The table lists the calculated formation energy, density and mean nearest-neighbour distance of 9 crystals of four elements, obtained at the PET-OMAD-S level with UPET 0.3.1. Unlike the other columns, the mean atomic mass required no calculation beyond the formula.

| crystal | structure | formation energy (eV/atom) | density (g/cm³) | mean nearest-neighbour distance (Å) | mean atomic mass (u) |
|---|---|---|---|---|---|
| HfTaV2Ge2 | P4mm | -0.56 | 10.9 | 2.5889 | 101.10 |
| Zr3Hf2VN6 | P3m1 | -1.75 | 9.6 | 2.2106 | 63.80 |
| Ta2WMoSi8 | Cmm2 | -0.50 | 8.7 | 2.6229 | 72.20 |
| YAlIn2N4 | I-4m2 | -0.58 | 6.9 | 2.1605 | 50.19 |
| Cd2PbTe2Se | Imm2 | -0.33 | 5.9 | 2.7820 | 127.70 |
| CsPbI2Br | Pmmm | -1.20 | 5.1 | 3.2734 | 134.76 |
| CsKPb2I6 | P4/mmm | -1.07 | 4.6 | 3.3691 | 134.78 |
| KInTeS | Pmm2 | -0.68 | 3.6 | 2.7099 | 78.39 |
| Mg6SiGeSn | Imm2 | -0.21 | 3.0 | 2.7681 | 40.58 |

The largest mean nearest-neighbour distance belonged to CsKPb2I6 (3.3691 Å), the smallest to YAlIn2N4 (2.1605 Å). The mean nearest-neighbour distance and the mean atomic mass tended to go up together in this table. Not every pair followed this tendency. Mg6SiGeSn had the larger mean nearest-neighbour distance (2.7681 Å against 2.5889 Å for HfTaV2Ge2), yet its mean atomic mass was lower: 40.58 u against 101.10 u. Whether every one of these crystals could be made was not something the calculations could answer. Some were known only on paper.